### Table of minimum optical phonon frequency, volume per atom and maximum zone-centre phonon frequency without LO shift for crystals of three elements

The following table collects the calculated minimum optical phonon frequency, volume per atom and maximum zone-centre phonon frequency without LO shift of 6 crystals of three elements. The calculations were carried out in SevenNet at the SevenNet-0 level. No calculation enters the mean atomic mass, which is given by the formula of each crystal.

<table>
<tr><th>crystal</th><th>mean atomic mass (u)</th><th>min. optical phonon at Γ (cm⁻¹)</th><th>volume per atom (Å³)</th><th>max. phonon at Γ, no LO shift (cm⁻¹)</th></tr>
<tr><td>BPO4 (I-4)</td><td>17.6</td><td>202</td><td>11.033</td><td>1089</td></tr>
<tr><td>AlBP2 (P-4m2)</td><td>24.9</td><td>197</td><td>15.835</td><td>600</td></tr>
<tr><td>Li3ClO (Pm-3m)</td><td>14.5</td><td>86</td><td>11.893</td><td>529</td></tr>
<tr><td>Ta2NbC3 (Amm2)</td><td>81.8</td><td>56</td><td>11.713</td><td>585</td></tr>
<tr><td>Pb2SeS (P3m1)</td><td>131.4</td><td>-32</td><td>28.991</td><td>170</td></tr>
<tr><td>LuCrO3 (R-3c)</td><td>55.0</td><td>-132</td><td>11.025</td><td>687</td></tr>
</table>

With respect to the minimum optical phonon frequency, the extremes are BPO4 at 202 cm⁻¹ and LuCrO3 at -132 cm⁻¹. Crystals with a higher minimum optical phonon frequency tend to have a lower mean atomic mass. An exception is BPO4 compared with Li3ClO. Although BPO4 has the higher minimum optical phonon frequency, 202 cm⁻¹ against 86 cm⁻¹, its mean atomic mass of 17.6 u is higher than the 14.5 u of Li3ClO.

In the table, negative frequencies denote imaginary modes. Their presence shows that the structure is not stable in the form considered.